## Table of calculated density, mean nearest-neighbour distance and formation energy for crystals that contain niobium

All values of density, mean nearest-neighbour distance and formation energy in the table refer to 15 crystals that contain niobium and were computed with VASP at the LDA level.

```
crystal     structure  density (g/cm³)  mean nearest-neighbour distance (Å)  formation energy (eV/atom)
TaNbAl2O8       I-4m2              6.1                                 1.77                     −3.2082
NbWO4           I-4m2              8.6                                 1.98                     −2.5960
SrNbTeO2       P4/mmm              6.0                                 2.37                     −1.9675
NbPb2BiO6        Pmm2              8.4                                 2.07                     −1.9329
Ti2Nb2CN3      I4/mmm              7.0                                 2.13                     −1.5823
Hf3NbSe8         C2/m              7.7                                 2.57                     −1.0563
TaNbN          P4/nmm             12.5                                 2.19                     −0.9611
YNbSiGeSe8      I-4m2              5.1                                 2.39                     −0.5934
Nb4AlRuC2       P-3m1              7.9                                 2.31                     −0.4800
NbCrAlC        P6_3mc              6.2                                 2.17                     −0.3502
TiNbCo4         F-43m              8.9                                 2.44                     −0.3353
NbCo6W          P-6m2             11.8                                 2.43                     −0.2381
Nb5WMo4        P4/mmm             10.7                                 2.75                     −0.1199
TaNbAgMo3        Cmm2             11.6                                 2.71                      0.0968
Nb3Cu4         I4/mmm              9.0                                 2.58                      0.1666
```

The highest formation energy in the table is found for Nb3Cu4, at 0.1666 eV/atom, and the lowest for TaNbAl2O8, at −3.2082 eV/atom. A larger mean nearest-neighbour distance is mostly found in crystals whose formation energy is also higher. Not all pairs follow the trend. For NbCrAlC, the formation energy is higher than for Hf3NbSe8 (−0.3502 eV/atom against −1.0563 eV/atom), while the mean nearest-neighbour distance of NbCrAlC (2.17 Å) is smaller than that of Hf3NbSe8 (2.57 Å). An additional exception appears for Ti2Nb2CN3 and SrNbTeO2, where the higher formation energy belongs to Ti2Nb2CN3 (−1.5823 eV/atom, as opposed to −1.9675 eV/atom) even though the mean nearest-neighbour distance of Ti2Nb2CN3 is smaller (2.13 Å compared with 2.37 Å). The 4 crystals that contain oxygen have a mean formation energy of −2.4262 eV/atom, while the remaining ones average −0.4957 eV/atom.